A look at Poisson's ratio, bulk modulus and elastic constant C33 in crystals of three elements

Here are 18 crystals of three elements, each with its Poisson's ratio, bulk modulus and elastic constant C33. The numbers come from calculations with PET-OMAD-S+D3(BJ), run in UPET.

```
crystal            Poisson's ratio  bulk modulus (GPa)  C33 (GPa)
ZnSiN2 (R-3m)               0.3080              265.12     551.72
ZnGeN2 (R-3m)               0.2720              218.03     446.74
LuInN2 (I4_1/amd)           0.2339              188.67     364.42
TiSiC2 (P3m1)               0.3135              188.81     354.24
HfSiC2 (R3m)                0.3592              171.85     346.48
ScInN2 (I4_1/amd)           0.2458              191.73     346.03
YInN2 (I4_1/amd)            0.2544              169.71     334.87
AlInO3 (R3m)                0.3073              198.59     324.84
Zr2SiN4 (I-42d)             0.3108              185.72     323.21
AlGeP (P3m1)                0.2765               79.87     155.49
Al5As2P3 (R3m)              0.2910               80.99     150.73
GaInP2 (P-4m2)              0.3052               76.75     110.62
BaAg2S2 (P-3m1)             0.3739               67.38     106.36
Mg4AsCl5 (P-62m)            0.3588               38.54     104.33
Zn5Te3Se2 (I-4m2)           0.3146               58.40      78.08
LiGaSe2 (P-3m1)             0.3030               54.62      74.03
AlB5P6 (P-6m2)              0.2547               69.58      36.66
K2BaS2 (P-3m1)              0.3169               31.31      36.07
```

In most cases, the crystals with the higher elastic constant C33 also show the higher bulk modulus. LuInN2 and AlInO3 go against this tendency. LuInN2 has the higher elastic constant C33, 364.42 GPa against 324.84 GPa. Yet its bulk modulus is lower, 188.67 GPa against 198.59 GPa. The tendency also breaks down for Mg4AsCl5 and AlB5P6. With 104.33 GPa, Mg4AsCl5 has a higher elastic constant C33 than AlB5P6, which has 36.66 GPa. Even so, the bulk modulus of Mg4AsCl5 is lower, at 38.54 GPa versus 69.58 GPa. The 6 crystals that contain nitrogen have a mean elastic constant C33 of 394.50 GPa. The others average 156.49 GPa. Of all the crystals here, ZnSiN2 has the highest elastic constant C33, at 551.72 GPa. K2BaS2 has the lowest, at 36.07 GPa.